**Values of maximum shift of a host atom and outward shift of the neighbours for a set of point defects in crystals that contain germanium**

For 13 point defects in crystals that contain germanium, I calculated the maximum shift of a host atom and outward shift of the neighbours with Tersoff in LAMMPS, and the results are in the table below.

| crystal | crystal structure | defect | max. shift of a host atom (Å) | mean outward shift of neighbours (Å) |
|---|---|---|---|---|
| Si7Ge | Pm | Si vacancy (site 5 of 7), cell of 31 atoms | 0.89 | −0.30 |
| Si5Ge2 | R-3m | Ge vacancy (next to 1 Ge and 3 Si), cell of 41 atoms | 0.63 | −0.14 |
| Si3Ge4 | R3m | Si vacancy (site 2 of 6), cell of 41 atoms | 0.27 | 0.18 |
| Si3Ge | R3m | Ge vacancy, cell of 63 atoms | 0.23 | 0.18 |
| SiGe | Pmma | Si vacancy, cell of 31 atoms | 0.23 | 0.18 |
| Si5Ge3 | Pmm2 | Si vacancy (site 5 of 5), cell of 31 atoms | 0.22 | 0.22 |
| Si3Ge7 | R3m | Ge vacancy (site 4 of 7), cell of 29 atoms | 0.18 | 0.11 |
| SiGe6 | C2/m | Ge vacancy (site 2 of 6), cell of 41 atoms | 0.12 | 0.10 |
| SiGe3 | R-3m | Ge-on-Si antisite, +1% biaxial strain in the (0001) plane, cell of 32 atoms | 0.04 | 0.03 |
| Si9Ge | R3m | Ge-on-Si antisite (site 2 of 9), cell of 30 atoms | 0.04 | 0.03 |
| SiGe2 | Pmn2_1 | Si-on-Ge antisite (next to 4 Ge), cell of 24 atoms | 0.04 | −0.03 |
| Si2Ge | P3m1 | Si-on-Ge antisite (site 2 of 4), cell of 36 atoms | 0.04 | −0.03 |
| SiGe7 | P3m1 | Si-on-Ge antisite (site 7 of 7), cell of 32 atoms | 0.03 | −0.03 |

The maximum shift of a host atom and the outward shift of the neighbours don't seem to be related in any clear way here. Looking at maximum shift of a host atom, the Si vacancy in Si7Ge comes out highest at 0.89 Å and the Si-on-Ge antisite in SiGe7 lowest at 0.03 Å.